## Crystals of four elements, elastic constant C44 and Young's modulus

Below are the elastic constant C44 and Young's modulus for 10 crystals of four elements. I computed every value with PET-MAD-S 1.6 in UPET 0.3.1. Not all of these crystals are known to be makeable. Calculations like these cannot settle that, and some exist only on paper.

```
crystal	structure	C44 (GPa)	Young's modulus (GPa)
Cs2SBrF6	Fm-3m	4	20
NaAgICl	P4/mmm	8	33
MgCu7Se2S6	P3m1	14	53
Cs2TiWCl6	P-3m1	21	35
MgCu2SnTe4	I-4	25	45
LuYMgOs	F-43m	26	78
Ga3InSb2N2	R3m	28	61
AlCuAgPd	F-43m	81	78
Y2GaInN4	P4/mmm	106	271
YSc2AlN4	R3m	138	327
```

Where the elastic constant C44 is higher, the Young's modulus is usually higher too. The rule is not strict. Cs2TiWCl6 and MgCu7Se2S6 do not fit the trend: elastic constant C44 21 GPa against 14 GPa, yet Young's modulus 35 GPa against 53 GPa, so the Young's modulus of Cs2TiWCl6 is lower. Averaged over the 3 crystals that contain yttrium, the Young's modulus is 225 GPa. For the rest it is 46 GPa.